Below are 9 crystals of space group P6_3/mmc that contain scandium. Their density, formation energy and mean nearest-neighbour distance come from MACE-MPA-0 calculations carried out in MACE 0.3.16.

```
crystal	density (g/cm³)	formation energy (eV/atom)	mean nearest-neighbour distance (Å)
LiScO2	2.7	-2.979	1.875
CuScO2	4.5	-2.512	1.910
ScAuO2	8.0	-2.319	2.082
LaScO3	5.1	-3.639	2.143
ScInO2	5.4	-2.593	2.162
RbScO2	4.0	-2.536	2.267
ScHfSi	7.5	-0.467	2.778
ScHf3	10.7	0.002	3.129
Mg2Sc	2.2	0.023	3.196
```

Knowing the density of a crystal in this table says little about its formation energy. The highest density belongs to ScHf3, at 10.7 g/cm³. The lowest belongs to Mg2Sc, at 2.2 g/cm³.